**Computed ionisation energy, electron affinity and band gap for a set of films that contain gallium**

The ionisation energy, electron affinity and band gap in this table belong to 14 films that contain gallium and result from calculations with PW91 in GPAW. You start from structures that were already relaxed with PBE.

| crystal | crystal structure | film | ionisation energy (eV) | electron affinity (eV) | band gap (eV) |
|---|---|---|---|---|---|
| Ga2O3(0001) | R-3c | 9.1 Å | 7.0 | 4.296 | 2.66 |
| Ga2PN(11-20) | P3m1 | 3.6 Å | 5.4 | 3.101 | 2.29 |
| AlGaAsN(11-20) | R3m | 3.5 Å | 5.5 | 3.330 | 2.16 |
| GaAlN2(100) | Pca2_1 | 13.7 Å | 5.7 | 3.570 | 2.14 |
| GaAlP2(11-20) | P3m1 | 7.8 Å | 5.7 | 3.687 | 1.97 |
| Ga5AsP4(100) | Imm2 | 3.9 Å | 5.6 | 3.699 | 1.89 |
| GaN(110) | zinc blende | 6.4 Å | 5.9 | 4.291 | 1.57 |
| AgGaS2(110) | I-42d | 10.2 Å | 6.0 | 4.449 | 1.55 |
| Al2GaB3P3N3(10-10) | P31m | 14.3 Å | 4.9 | 3.598 | 1.35 |
| Ga2AsP(110) | Pmc2_1 | 10.3 Å | 5.1 | 3.880 | 1.26 |
| AlGa2Sb2As(010) | – | 9 Å, As at the surface | 4.7 | 3.953 | 0.77 |
| GaIn2As2P(100) | Imm2 | 6.3 Å | 5.0 | 4.513 | 0.54 |
| GaInSb2(11-20) | R3m | 11.4 Å | 4.6 | 4.127 | 0.46 |
| Ga2SbP(11-20) | P3m1 | 6.2 Å | 5.1 | 4.654 | 0.42 |

In general, a higher ionisation energy goes with a larger band gap in this table. The tendency breaks for AgGaS2(110) and Ga2PN(11-20). With 6.0 eV against 5.4 eV, the ionisation energy of AgGaS2(110) is higher, yet its band gap (1.55 eV) is smaller than that of Ga2PN(11-20) (2.29 eV). You find a further exception in GaN(110) and AlGaAsN(11-20). Although GaN(110) has the higher ionisation energy, 5.9 eV compared with 5.5 eV for AlGaAsN(11-20), its band gap of 1.57 eV is smaller than the 2.16 eV of AlGaAsN(11-20). The 3 crystals that contain antimony have a mean ionisation energy of 4.8 eV. The others average 5.6 eV.